For 16 films with (100) faces we computed the work function and surface energy at the PBE level in CP2K 2026.2. The results are given in the following table.

| crystal | crystal structure | film | work function (eV) | surface energy (J/m²) |
|---|---|---|---|---|
| PdSn(100) | Pnma | 12.3 Å | 4.35 | 1.10 |
| CdPtPb(100) | P4/nmm | 11.8 Å | 3.96 | 0.53 |
| TiSi2(100) | Fddd | 8.4 Å | 3.97 | 2.11 |
| KMnP(100) | P4/nmm | 7.6 Å | 3.00 | 0.62 |
| TiSi(100) | Cmmm | 9.1 Å | 3.81 | 1.62 |
| TiNiGe(100) | Pnma | 12.3 Å | 2.81 | 2.19 |
| TiPtSi2(100) | Pmn2_1 | 4.0 Å | 4.61 | 1.15 |
| YSc2Al2N5(100) | C2/m | 4.6 Å | 5.00 | 2.70 |
| RuAs2(100) | Pnnm | 8.1 Å | 4.81 | 1.92 |
| NaYZnN2(100) | I4mm | 3.5 Å | 1.79 | 0.78 |
| TaNbN2(100) | Amm2 | 4.4 Å | 4.12 | 3.03 |
| NiGe(100) | Pnma | 13.5 Å | 4.65 | 1.73 |
| Ti3NiPt2Ge3(100) | I-4m2 | 8.3 Å | 4.14 | 1.98 |
| ZnAuGe2(100) | Pmn2_1 | 8.0 Å | 4.60 | 0.37 |
| NiRu5(100) | Pmn2_1 | 4.1 Å | 4.36 | 2.92 |
| Pt2SiGe(100) | Pmn2_1 | 7.3 Å | 4.68 | 1.31 |

For the work function, the range runs from 1.79 eV for NaYZnN2(100) up to 5.00 eV for YSc2Al2N5(100). Comparing the surface energy with the work function across the table shows no clear pattern.